### Record of band gap and formation energy for crystals of space group I-4m2

Runs in GPAW 26.7.0 with r2SCAN gave the band gap and formation energy of the 13 crystals of space group I-4m2 listed in the table. The mean atomic mass was added from the formula and did not come from the calculations.

```
crystal     band gap (eV)  mean atomic mass (u)  formation energy (eV/atom)
Zr2Hf2CN2             0.0                    83                     −1.3967
GaInSbAs              0.0                    95                     −0.2861
GeBi2Te2S2            0.0                   116                     −0.0632
HfCoNiSi2             0.0                    70                     −0.7021
TiMoN                 0.0                    53                     −0.8978
Ga2InSb3              0.1                   103                     −0.2307
Si5Sn                 0.5                    43                      0.0948
Zn2CdO3               0.5                    49                     −1.4470
LuSc2AlN4             0.6                    43                     −1.7968
B3Sb2As               0.8                    58                      0.2154
Y2ScInN4              1.2                    49                     −1.4644
AlB2PN2               1.4                    18                     −0.6803
ScNbO4                2.5                    34                     −3.3420
```

The table showed a tendency for the mean atomic mass to be lower in crystals whose band gap was larger. Ga2InSb3 and HfCoNiSi2 were one exception. Although Ga2InSb3 had the larger band gap (0.1 eV, against 0.0 eV for HfCoNiSi2), its mean atomic mass of 103 u was higher than the 70 u of HfCoNiSi2. Mean band gap: 1.4 eV for the 3 crystals that contain scandium, 0.3 eV for the others.

Calculations like these do not tell whether a crystal can be made. Some of the crystals listed exist only on paper.